The table holds calculated density and band gap. It covers 8 crystals of space group Cm. The calculations used rSCAN in VASP. The mass column needs no calculation. The formula fixes it.

```
crystal    density (g/cm³)  mean atomic mass (u)  band gap (eV)
GePb3C2               8.79                   120           0.00
In4As3P               5.35                    89           0.26
GeSn3C2               6.38                    75           0.00
Ga4As3P               5.02                    67           1.18
Ta3VN4O4              7.62                    59           1.39
Al4As3P               3.40                    45           1.75
Si2GeSnC2             4.94                    45           0.00
Si3GeC2               3.81                    30           0.00
```

In this table the band gap and the density show no clear relation. The band gap decreases step by step in Al4As3P 1.75 eV, Ga4As3P 1.18 eV, In4As3P 0.26 eV. Only one element changes, down the group.